## A comparison of mean nearest-neighbour distance and surface energy among films with (001) faces

For each of 14 films with (001) faces, we calculated the mean nearest-neighbour distance and surface energy with PET-MAD-S 1.6, using UPET.

| crystal | crystal structure | film | mean nearest-neighbour distance (Å) | surface energy (J/m²) |
|---|---|---|---|---|
| LaS(001) | rock salt | 14.5 Å | 2.8955 | 0.6 |
| Nb3Au2(001) | I4/mmm | 22.7 Å | 2.8449 | 1.5 |
| LaSi(001) | Pnma | 9.0 Å | 2.7795 | 1.3 |
| TaW2(001) | Fmmm | 20.2 Å | 2.7326 | 3.5 |
| Ta2NbGe6(001) | C222 | 13.5 Å | 2.6505 | 1.7 |
| Al2Cu(001) | Immm | 8.3 Å | 2.6337 | 1.1 |
| WMo(001) | Pmmm | 4.4 Å | 2.5863 | 3.1 |
| HfTa2Si6(001) | C222 | 6.6 Å | 2.5717 | 2.3 |
| TiW(001) | P2_1/m | 5.1 Å | 2.5574 | 2.8 |
| RuSe2(001) | Pa-3 | 9.0 Å | 2.4034 | 1.1 |
| GaCl2(001) | Pnna | 14.2 Å | 2.3218 | 0.1 |
| HfN(001) | rock salt | 4.5 Å | 2.2302 | 1.5 |
| Sr2CuO3(001) | Immm | 12.7 Å | 2.1321 | 0.6 |
| TaNO(001) | C2/m | 19.3 Å | 1.9379 | 1.2 |

GaCl2(001) and TaW2(001) mark the lower and upper limits of the surface energy, with 0.1 J/m² and 3.5 J/m² respectively. The mean nearest-neighbour distance and the surface energy appear to vary independently here. Among the crystals that contain tungsten, 3 in number, the mean surface energy is 3.1 J/m², against 1.2 J/m² among the others.